Calculated gap between filled and empty levels and maximum atomic spin moment for point defects in crystals that contain hafnium

The gap between filled and empty levels and maximum atomic spin moment shown for these 18 point defects in crystals that contain hafnium come from PBEsol calculations run in Quantum ESPRESSO 7.5.

| crystal | crystal structure | defect | gap between filled and empty levels (eV) | max. spin moment of an atom (μB) |
|---|---|---|---|---|
| BaSrHf2O6 | Cmmm | 16.7% N | 0.00 | 0.6 |
| HfGe5N8 | I-4 | In-doped, cell of 28 atoms | 0.00 | 0.1 |
| ZrHfGe2O8 | I-4 | 25% Ga | 0.00 | 0.1 |
| Hf3TiO8 | P-43m | Hf vacancy, cell of 23 atoms | 0.00 | 0.5 |
| Hf2TiVO8 | Cm | 6.25% N | 0.04 | 0.6 |
| HfO2 | P2_1/c | Cu interstitial, cell of 25 atoms | 0.04 | 0.1 |
| HfTiO4 | P2_1/m | 6.25% F | 0.08 | 0.3 |
| ZrHf3O8 | P-4m2 | 8.33% Bi | 0.15 | 0.1 |
| Zr3HfO8 | P-42m | Zr vacancy (site 1 of 2), cell of 23 atoms | 0.17 | 0.6 |
| Ba2ZrHfO6 | P4/mmm | V-doped, cell of 40 atoms | 0.27 | 0.7 |
| Li2HfMoO6 | R3 | Li-on-Hf antisite, cell of 40 atoms | 0.29 | 0.6 |
| HfTiNi2O6 | R3 | Au-doped, cell of 40 atoms | 0.29 | 1.5 |
| SrHfO3 | Pnma | 4.17% P | 0.37 | 0.4 |
| Li8HfO6 | R-3 | 8.33% N | 0.39 | 0.6 |
| ZrHfSiGeO8 | I-4 | Ta-doped, cell of 48 atoms | 0.43 | 0.4 |
| HfSi3O8 | C2/m | 12.5% N | 0.71 | 0.6 |
| Hf5GeN8 | Pm | 12.5% C | 0.76 | 0.4 |
| HfSiO4 | P-6m2 | P-doped, cell of 36 atoms | 1.02 | 0.3 |

The maximum atomic spin moment and the gap between filled and empty levels vary here without a clear connection. Crystals that contain silicon, 3 in number, average 0.72 eV in gap between filled and empty levels. The remaining ones average 0.19 eV.